This page collects the change in volume per atom, density of states near the Fermi level and distance to the site's neighbours of 14 point defects in crystals that contain niobium, as calculated with PBEsol in VASP 6.6.1.

<table>
<tr><th>crystal</th><th>crystal structure</th><th>defect</th><th>change in volume (%)</th><th>DOS within 0.4 eV of the Fermi level (states/eV per atom)</th><th>mean distance to neighbours (Å)</th></tr>
<tr><td>TaNbN2</td><td>P-6m2</td><td>11.1% V</td><td>-1.0</td><td>0.207</td><td>2.1555</td></tr>
<tr><td>TiNbSi2Ge2</td><td>C2</td><td>25% W</td><td>-0.9</td><td>0.343</td><td>2.7090</td></tr>
<tr><td>Hf3Ta2NbC6</td><td>Pmm2</td><td>8.33% N</td><td>-0.3</td><td>0.239</td><td>2.2896</td></tr>
<tr><td>BaSrNb2O6</td><td>Fm-3m</td><td>N-doped, cell of 30 atoms</td><td>0.2</td><td>0.222</td><td>1.9584</td></tr>
<tr><td>NbB2</td><td>P6/mmm</td><td>6.25% C, +1.2% biaxial strain in the (0001) plane</td><td>0.3</td><td>0.342</td><td>1.7613</td></tr>
<tr><td>TaNb4N5</td><td>Amm2</td><td>10% C</td><td>0.4</td><td>0.264</td><td>2.2185</td></tr>
<tr><td>TaNbC2</td><td>P4/mmm</td><td>B-doped, cell of 32 atoms</td><td>0.5</td><td>0.343</td><td>2.2442</td></tr>
<tr><td>Ta3Nb5N8</td><td>P3m1</td><td>12.5% C</td><td>0.7</td><td>0.222</td><td>2.2134</td></tr>
<tr><td>NbAlNi2</td><td>Heusler</td><td>Zr-doped, cell of 32 atoms</td><td>0.8</td><td>0.699</td><td>2.6410</td></tr>
<tr><td>Nb3Al5</td><td>Pmmm</td><td>Hg-doped, cell of 32 atoms</td><td>0.8</td><td>0.511</td><td>2.9128</td></tr>
<tr><td>TiNbCN</td><td>I-4m2</td><td>12.5% B</td><td>1.0</td><td>0.345</td><td>2.1951</td></tr>
<tr><td>Nb4CN3</td><td>Cmmm</td><td>16.7% B</td><td>1.4</td><td>0.411</td><td>2.2279</td></tr>
<tr><td>TiNbSi4</td><td>Amm2</td><td>Hf-doped, cell of 30 atoms</td><td>1.5</td><td>0.401</td><td>2.6970</td></tr>
<tr><td>TiTa2Nb3C6</td><td>Pm</td><td>16.7% Cl</td><td>8.9</td><td>0.431</td><td>2.5410</td></tr>
</table>

Broadly speaking, crystals whose density of states near the Fermi level is higher mostly have a larger distance to the site's neighbours too. Comparing TiNbCN with 12.5% B and Hf3Ta2NbC6 with 8.33% N shows an exception. The density of states near the Fermi level is higher for TiNbCN with 12.5% B (0.345 states/eV per atom) than for Hf3Ta2NbC6 with 8.33% N (0.239 states/eV per atom). The distance to the site's neighbours, however, is smaller for TiNbCN with 12.5% B (2.1951 Å) than for Hf3Ta2NbC6 with 8.33% N (2.2896 Å). The same happens with NbB2 with 6.25% C and Ta3Nb5N8 with 12.5% C: NbB2 with 6.25% C has the higher density of states near the Fermi level (0.342 states/eV per atom vs 0.222 states/eV per atom), while its distance to the site's neighbours (1.7613 Å) is smaller than that of Ta3Nb5N8 with 12.5% C (2.2134 Å). Hg-doped Nb3Al5 has the largest distance to the site's neighbours in the table, at 2.9128 Å, while NbB2 with 6.25% C has the smallest distance to the site's neighbours, at 1.7613 Å. The density of states near the Fermi level of NbB2 with 6.25% C and of B-doped TaNbC2 is nearly identical, at 0.342 states/eV per atom and 0.343 states/eV per atom, yet the distance to the site's neighbours is 1.7613 Å for NbB2 with 6.25% C and 2.2442 Å for B-doped TaNbC2.